Calculated formation energy, effective hole mass and band gap of crystals of space group Cm that contain oxygen

Here I report calculated formation energy, effective hole mass and band gap for 7 crystals of space group Cm that contain oxygen. All values come from PBE calculations carried out in VASP. Measured band gaps are usually larger than those obtained with PBE.

```
crystal	formation energy (eV/atom)	hole mass (mₑ)	band gap (eV)
MgZnCd2O4	-1.507	0.4	0.568
La4S5O	-2.379	0.7	2.156
MgSn5O6	-1.452	1.1	1.180
Zn6TeSO4	-1.070	2.1	0.906
ScIn3O6	-1.985	2.3	1.570
Mg2TiSiO6	-2.731	3.7	2.057
Na4SiGeO6	-2.078	3.9	3.271
```

- In general, the formation energy is lower where the band gap is larger, although the trend is not strict.
- Compare Na4SiGeO6 and Mg2TiSiO6. The band gap of Na4SiGeO6 is larger (3.271 eV against 2.057 eV), but its formation energy is higher (-2.078 eV/atom against -2.731 eV/atom), contrary to the tendency.
- I find the highest formation energy for Zn6TeSO4 and the lowest for Mg2TiSiO6, at -1.070 eV/atom and -2.731 eV/atom respectively.